Below are the electron affinity and band gap of 10 films with (010) faces, as calculated using PBE in GPAW.

| crystal | crystal structure | film | electron affinity (eV) | band gap (eV) |
|---|---|---|---|---|
| YTaO4(010) | C2/c | 11.1 Å | 3.4 | 3.690 |
| Al4As3P(010) | Cm | 8.0 Å | 4.2 | 1.215 |
| MgGeN2(010) | Pna2_1 | 6.7 Å | 3.5 | 1.971 |
| HfO2(010) | P2_1/c | 5.2 Å | 2.0 | 1.902 |
| GaAlSb2(010) | Pmc2_1 | 7.6 Å | 4.0 | 0.737 |
| MgZnO2(010) | Cm | 5.0 Å | 3.5 | 2.121 |
| MgSiN2(010) | Pna2_1 | 13.0 Å | 2.5 | 2.974 |
| CsGeBr2Cl(010) | Cm | 12.0 Å | 3.3 | 2.612 |
| Mg2Cd3Te4Se(010) | Cm | 6.9 Å | 3.7 | 1.835 |
| LiSbSe2(010) | Cm | 11.4 Å | 4.3 | 0.653 |

The data suggest that the electron affinity is generally smaller for crystals with a larger band gap. Compare YTaO4(010) with HfO2(010): band gap 3.690 eV against 1.902 eV, electron affinity 3.4 eV against 2.0 eV. Here the larger band gap comes with a larger electron affinity, contrary to the tendency. For the 3 entries that contain oxygen, the mean electron affinity is 3.0 eV. The remaining entries have a mean of 3.6 eV.